The surface energy and density of states near the Fermi level of films with (100) faces that contain palladium

We look at 8 films with (100) faces that contain palladium in this table. The columns hold the surface energy and density of states near the Fermi level. Every value was calculated with VASP using PBE.

```
crystal          crystal structure    film  surface energy (J/m²)  DOS within 0.2 eV of the Fermi level (states/eV per atom)
PdPt(100)                     C2/m   9.1 Å                   1.45                                                        2.2
NiPdRuSi6(100)                I4mm   7.8 Å                   1.06                                                        0.3
CoPdSi2(100)                  P2_1   4.6 Å                   0.93                                                        0.6
TiPdSi2(100)                Pmn2_1   5.9 Å                   1.15                                                        0.7
LaPd2As2(100)               I4/mmm   4.3 Å                   0.83                                                        0.5
Na4PdPtAs4(100)               C2/m  13.6 Å                   0.25                                                        0.2
Ag3Pd(100)                  I4/mmm   8.2 Å                   0.96                                                        0.3
CoPd(100)                     C2/m   8.7 Å                   1.53                                                        1.3
```

A rough rule holds in this set. A higher surface energy tends to come with a higher density of states near the Fermi level. Treat it as a tendency only. Here is a case that breaks the rule. NiPdRuSi6(100) has a surface energy of 1.06 J/m², CoPdSi2(100) one of 0.93 J/m². So the surface energy is higher for NiPdRuSi6(100). Its density of states near the Fermi level is 0.3 states/eV per atom, though, and that is lower than 0.6 states/eV per atom for CoPdSi2(100). In this set, PdPt(100) has the highest density of states near the Fermi level: 2.2 states/eV per atom. Na4PdPtAs4(100) lies at the other end, with 0.2 states/eV per atom.